The band gap and effective hole mass of crystals that contain oxygen

None of the values in this table are measured. The band gap and effective hole mass of these 7 crystals that contain oxygen come from LDA (VWN) calculations carried out in FLEUR. Before these calculations, the structures had been relaxed with r2SCAN, which is not the method used for the values here. The mean atomic mass in the table is not a calculated result. It follows directly from the chemical formula.

```
crystal	structure	band gap (eV)	hole mass (mₑ)	mean atomic mass (u)
TaPbNO2	P4/mmm	0.36	0.3	86.8
HfO2	fluorite	3.61	0.7	70.2
LuSbO3	R-3	2.94	5.7	68.9
CaTaNO2	P4/mmm	0.31	0.3	53.4
BaHfAl2O6	P4/mmm	2.04	2.0	46.6
Zn2SiSnO6	R3	2.41	2.1	37.4
TiO2	fluorite	1.02	0.6	26.6
```

As a rule, the crystals with a larger band gap also have a larger effective hole mass, though the rule is not strict. A counterexample is HfO2, which has a larger band gap than Zn2SiSnO6 (3.61 eV against 2.41 eV) and still an effective hole mass that is smaller (0.7 mₑ against 2.1 mₑ). The band gap runs from 0.31 eV for CaTaNO2 up to 3.61 eV for HfO2.